## Maximum atomic spin moment and maximum gap near the Fermi level for a set of gallium vacancies in crystals that contain phosphorus

The following table collects calculated values of the maximum atomic spin moment and maximum gap near the Fermi level for 6 gallium vacancies in crystals that contain phosphorus. Each value was obtained with PBEsol, as implemented in Quantum ESPRESSO.

```
crystal	crystal structure	defect	max. spin moment of an atom (μB)	max. gap near the Fermi level (eV)
Al2GaInP4	P3m1	Ga vacancy, cell of 31 atoms	0.234	1.04
Al3Ga2InP6	Cm	Ga vacancy (site 1 of 2), cell of 23 atoms	0.202	0.89
GaAlP2	Cm	Ga vacancy (site 2 of 2), cell of 31 atoms	0.195	1.25
AlGa2In2P5	R3m	Ga vacancy (site 1 of 2), cell of 29 atoms	0.128	0.46
AlGa2AsP2	Imm2	Ga vacancy (next to 4 P), cell of 29 atoms	0.083	1.23
Ga3AsP2	I-4m2	Ga vacancy (next to 4 P), cell of 29 atoms	0.075	1.04
```

In this table, the maximum gap near the Fermi level and the maximum atomic spin moment show no clear relation.